### Computed substitution energy and change in volume per atom for a set of aluminium-doped crystals

The table lists the substitution energy and change in volume per atom of 15 aluminium-doped crystals, calculated with PET-OMat-S in UPET.

```json
[
  {"crystal": "YScSi2O7", "crystal structure": "C2", "defect": "Al-doped, cell of 33 atoms", "substitution energy (eV)": 1.726, "change in volume (%)": 1.341},
  {"crystal": "MgZnTe2", "crystal structure": "R3m", "defect": "Al-doped, cell of 32 atoms", "substitution energy (eV)": 0.672, "change in volume (%)": 0.830},
  {"crystal": "CoNiSi4", "crystal structure": "P4/mmm", "defect": "Al-doped, −1% biaxial strain in the (001) plane, cell of 24 atoms", "substitution energy (eV)": -0.153, "change in volume (%)": 0.669},
  {"crystal": "Si3Ge3Sn2", "crystal structure": "Cm", "defect": "Al-doped, cell of 32 atoms", "substitution energy (eV)": -0.156, "change in volume (%)": 0.611},
  {"crystal": "Ge3N4", "crystal structure": "P31c", "defect": "Al-doped, cell of 28 atoms", "substitution energy (eV)": -1.537, "change in volume (%)": 0.114},
  {"crystal": "SiGe9", "crystal structure": "I-4m2", "defect": "Al-doped, cell of 30 atoms", "substitution energy (eV)": 0.265, "change in volume (%)": 0.073},
  {"crystal": "GaAs", "crystal structure": "wurtzite", "defect": "Al-doped, cell of 36 atoms", "substitution energy (eV)": -0.290, "change in volume (%)": -0.090},
  {"crystal": "GaInSe3", "crystal structure": "R32", "defect": "Al-doped, cell of 30 atoms", "substitution energy (eV)": -0.948, "change in volume (%)": -0.506},
  {"crystal": "Ag", "crystal structure": "fcc", "defect": "Al-doped, cell of 27 atoms", "substitution energy (eV)": -0.430, "change in volume (%)": -0.738},
  {"crystal": "LuInAu2", "crystal structure": "Heusler", "defect": "Al-doped, cell of 32 atoms", "substitution energy (eV)": -0.307, "change in volume (%)": -0.761},
  {"crystal": "Cd3HgSe2S2", "crystal structure": "Pm", "defect": "Al-doped, cell of 32 atoms", "substitution energy (eV)": -1.582, "change in volume (%)": -1.211},
  {"crystal": "CdPd5Se", "crystal structure": "P4/mmm", "defect": "Al-doped, cell of 28 atoms", "substitution energy (eV)": -1.338, "change in volume (%)": -1.217},
  {"crystal": "Mg2ScGa3O8", "crystal structure": "Cm", "defect": "Al-doped, cell of 28 atoms", "substitution energy (eV)": -2.993, "change in volume (%)": -1.319},
  {"crystal": "HfGeSn2O8", "crystal structure": "Immm", "defect": "Al-doped, cell of 24 atoms", "substitution energy (eV)": -1.290, "change in volume (%)": -2.964},
  {"crystal": "MgZnSnO4", "crystal structure": "Imma", "defect": "Al-doped, cell of 28 atoms", "substitution energy (eV)": -1.878, "change in volume (%)": -3.267}
]
```

Of all entries, Al-doped YScSi2O7 has the largest change in volume per atom, at 1.341 %, and Al-doped MgZnSnO4 the smallest, at -3.267 %. A tendency is seen for the substitution energy to be higher where the change in volume per atom is larger. Against this tendency, the substitution energy of Al-doped Ge3N4 (-1.537 eV) is lower than that of Al-doped LuInAu2 (-0.307 eV), even though the change in volume per atom of Al-doped Ge3N4 (0.114 %) is larger than that of Al-doped LuInAu2 (-0.761 %). All defects are treated as neutral. Their energies refer to atoms exchanged with the pure elements.